For 8 crystals of space group R-3, I ran LDA calculations in CP2K 2026.2 and collected the band gaps in the table below. Before these calculations, the structures had been relaxed with PBEsol. Unlike the other columns, the mean atomic mass comes from the formula, not from the calculations.

| crystal | mean atomic mass (u) | band gap (eV) |
|---|---|---|
| Cr2Te3 | 97.4 | 0.00 |
| NiMo6Te8 | 110.3 | 0.00 |
| YCu3Te3 | 94.6 | 0.53 |
| YCu3Se3 | 73.8 | 0.92 |
| Sc2AlFeO6 | 26.9 | 0.94 |
| YCu3S3 | 53.7 | 1.14 |
| Ga2O3 | 37.5 | 2.56 |
| AlGaO3 | 28.9 | 3.94 |

The band gap and the mean atomic mass tend to move in opposite directions in this table. An exception to this is Ga2O3 compared with Sc2AlFeO6. Its band gap is larger (2.56 eV against 0.94 eV), and still its mean atomic mass (37.5 u) is higher than that of Sc2AlFeO6 (26.9 u).